### Shear modulus, mean nearest-neighbour distance and elastic constant C44 across a set of crystals of space group P3m1 that contain selenium

Here we look at 8 crystals of space group P3m1 that contain selenium. For each one, the shear modulus, mean nearest-neighbour distance and elastic constant C44 were computed with PBEsol, using the unnamed code, and the results are collected in the table.

\begin{tabular}{lrrr}
\hline
crystal & shear modulus (GPa) & mean nearest-neighbour distance (Å) & C44 (GPa) \\
\hline
Zn5HgTe5Se & 18 & 2.60 & 12.90 \\
Zn6Se5S & 29 & 2.41 & 24.14 \\
Cd5HgTe4Se2 & 14 & 2.73 & 11.70 \\
Hg6SeS5 & 15 & 2.55 & 12.90 \\
ZnCdSe2 & 20 & 2.49 & 16.95 \\
Zn4TeSe3 & 27 & 2.46 & 21.94 \\
Cd6Te3Se2S & 14 & 2.66 & 11.93 \\
Cd6TeSe5 & 13 & 2.65 & 11.89 \\
\hline
\end{tabular}

A crystal with a higher elastic constant C44 will, more often than not, have a smaller mean nearest-neighbour distance. Not every pair follows this rule. Cd6Te3Se2S has a higher elastic constant C44 than Cd6TeSe5 (11.93 GPa against 11.89 GPa), yet its mean nearest-neighbour distance is larger: 2.66 Å against 2.65 Å. The largest mean nearest-neighbour distance belongs to Cd5HgTe4Se2 (2.73 Å), the smallest to Zn6Se5S (2.41 Å).